This table contains 6 crystals that contain zinc together with their minimum direct gap, density and elastic constant C13, each calculated with PBE+D3(BJ) as implemented in the unnamed code.

| crystal | structure | minimum direct gap (eV) | density (g/cm³) | C13 (GPa) |
|---|---|---|---|---|
| ZnPbI4 | R-3m | 1.999 | 6.002 | 7.83 |
| ZnSe | P4/nmm | 1.560 | 5.560 | 19.47 |
| ZnCl2 | R-3m | 4.298 | 3.528 | 7.67 |
| ZnH2O2 | P-3m1 | 2.762 | 4.046 | 21.08 |
| Zn2BrCl3 | P3m1 | 3.219 | 3.939 | 7.77 |
| ZnSnSe2 | R3m | 0.550 | 5.295 | 11.82 |

- The density ranges from 3.528 g/cm³ for ZnCl2 to 6.002 g/cm³ for ZnPbI4.
- The minimum direct gap tends to decrease as the density increases: crystals whose density is higher mostly have a smaller minimum direct gap.
- Although the density of ZnPbI4 (6.002 g/cm³) is higher than that of ZnSnSe2 (5.295 g/cm³), the minimum direct gap of ZnPbI4 (1.999 eV) is larger than that of ZnSnSe2 (0.550 eV).